### The formation energy and band gap of crystals of space group P1

The table below lists the formation energy and band gap of 10 crystals of space group P1, all calculated with PBEsol in VASP 6.6.1.

| crystal | formation energy (eV/atom) | band gap (eV) |
|---|---|---|
| InCuSeS | −0.43 | 0.0 |
| Zr3WO8 | −3.05 | 0.0 |
| Zn2CdHg7Te10 | −0.21 | 0.0 |
| Ga4In2SbAs3P2 | −0.25 | 0.2 |
| Hf3TiSe8 | −1.12 | 0.3 |
| AlGaIn4As4P2 | −0.26 | 0.4 |
| Rb2Au2ICl5 | −1.03 | 0.4 |
| Fe4Sb3AsS4 | −0.51 | 0.5 |
| Ge2PbTe2Se | −0.20 | 0.5 |
| SiSnSe2S2 | −0.43 | 1.6 |

The formation energy and the band gap show no obvious connection across these crystals. Of the crystals listed, Ge2PbTe2Se has the highest formation energy (−0.20 eV/atom) and Zr3WO8 the lowest (−3.05 eV/atom).